Maximum atomic spin moments in a set of crystals of three elements

This entry holds the maximum atomic spin moments of 10 crystals of three elements, as calculated with r2SCAN in VASP. These calculations start from structures relaxed earlier with PBEsol. The mean atomic mass needs no calculation, since it follows from the formula of each crystal.

```
crystal    structure  max. spin moment of an atom (μB)  mean atomic mass (u)
NaFeO2          C2/m                             4.055                 27.71
YTiO3       P6_3/mmc                             0.204                 36.95
SrFeO2        P4/mmm                             3.267                 43.87
EuAl2Si2       P-3m1                             6.449                 52.42
AlNi6Cu       P4/mmm                             0.570                 55.34
Fe2PBr          R-3m                             1.088                 55.64
Fe2HgS4       spinel                             1.048                 62.93
KFeSe2          C2/c                             3.222                 63.22
EuVSe4      I4_1/amd                             6.277                 86.46
CaFe4Sb12       Im-3                             0.796                101.45
```

Maximum atomic spin moment and mean atomic mass do not appear to be connected in any clear way here.